# Lattice parameter a and density computed for a set of crystals of space group P4/nmm that contain silicon

For 7 crystals of space group P4/nmm that contain silicon, the lattice parameter a and density were calculated with SevenNet-0 in SevenNet 0.13.0 and are given in the table. The mean atomic mass column is derived from the formula, not from the calculations.

\begin{tabular}{lrrr}
\hline
crystal & a (Å) & density (g/cm³) & mean atomic mass (u) \\
\hline
NaAlSi & 4.1709 & 2.033 & 26.0 \\
CaMnSi & 3.9844 & 3.499 & 41.0 \\
YMnSi & 3.9158 & 5.172 & 57.3 \\
NbSiC & 3.2480 & 6.007 & 44.3 \\
NiSiGe & 3.9562 & 6.026 & 53.1 \\
LaFeSi & 4.0891 & 6.147 & 74.3 \\
LaCoSi & 4.0113 & 6.225 & 75.3 \\
\hline
\end{tabular}

Of all entries, NaAlSi has the largest lattice parameter a (4.1709 Å) and NbSiC the smallest lattice parameter a (3.2480 Å). The lattice parameter a and the mean atomic mass appear unrelated across these crystals.